Results on band gaps for crystals that contain oxygen

For 10 crystals that contain oxygen, the band gaps have been calculated with vdW-DF-C09, using SIESTA 5.4.2. The results are collected in the table below. Prior to these calculations, the crystal structures had been relaxed with PBEsol. Unlike the other columns, the mean atomic mass was not calculated but derived from the formula.

<table>
<tr><th>crystal</th><th>band gap (eV)</th><th>mean atomic mass (u)</th></tr>
<tr><td>Sr2ZrSnO6 (Pmm2)</td><td>2.477</td><td>48.12</td></tr>
<tr><td>AlGaCu2O4 (P-31m)</td><td>1.516</td><td>35.97</td></tr>
<tr><td>SrRuO3 (I4/mcm)</td><td>0.000</td><td>47.34</td></tr>
<tr><td>KNbO3 (cubic perovskite)</td><td>1.423</td><td>36.00</td></tr>
<tr><td>AlHO2 (R3m)</td><td>5.901</td><td>15.00</td></tr>
<tr><td>Sr2HfSnO6 (P4/mmm)</td><td>2.527</td><td>56.84</td></tr>
<tr><td>CsNaTa2O6 (Amm2)</td><td>2.193</td><td>61.38</td></tr>
<tr><td>Ba2La2CdO6 (I4/mmm)</td><td>0.000</td><td>69.17</td></tr>
<tr><td>LuAgSb4O12 (P-1)</td><td>0.000</td><td>53.44</td></tr>
<tr><td>LiCdO2 (R-3m)</td><td>0.000</td><td>37.84</td></tr>
</table>

For these crystals, mean atomic mass and band gap appear to vary independently of each other. For Sr2ZrSnO6 and SrRuO3, the mean atomic masses agree closely, at 48.12 u and 47.34 u, whereas the band gaps, 2.477 eV and 0.000 eV, are clearly distinct.